The table below lists the ionisation energy, minimum direct gap and surface energy of 11 films that contain hafnium, all calculated with PBEsol in VASP 6.6.1.

| crystal | crystal structure | film | ionisation energy (eV) | minimum direct gap (eV) | surface energy (J/m²) |
|---|---|---|---|---|---|
| Hf2AgN3(11-20) | R-3m | 9.8 Å | 4.40 | 1.68 | 1.87 |
| Hf2SN2(11-20) | P6_3/mmc | 5.3 Å | 6.30 | 1.51 | 1.64 |
| SrHfO3(001) | Pnma | 11.5 Å | 5.82 | 3.79 | 1.37 |
| HfCdO3(11-20) | R3c | 11.0 Å | 6.39 | 2.28 | 1.28 |
| BaSrHf2O6(100) | I-42m | 5.8 Å | 4.97 | 3.70 | 1.13 |
| Hf3SnO8(001) | Immm | 6.8 Å | 7.62 | 3.19 | 0.99 |
| CaHfO2F2(11-20) | R3m | 3.7 Å | 5.88 | 4.37 | 0.72 |
| SrHfSb2(11-20) | R-3m | 4.2 Å | 4.31 | 0.87 | 0.69 |
| HfMoO5(100) | Pmn2_1 | 9.6 Å | 7.01 | 1.68 | 0.33 |
| HfTiSe4(110) | I4_1/amd | 9.3 Å | 5.95 | 0.78 | 0.25 |
| Cs2HfCl6(111) | Fm-3m | 17.8 Å | 6.80 | 4.18 | 0.06 |

There is no clear pattern linking the ionisation energy to the minimum direct gap in this table. Crystals that contain oxygen (6 of them) have a mean minimum direct gap of 3.17 eV, compared with 1.80 eV for the others. The largest minimum direct gap in the table belongs to CaHfO2F2(11-20) (4.37 eV), the smallest minimum direct gap to HfTiSe4(110) (0.78 eV).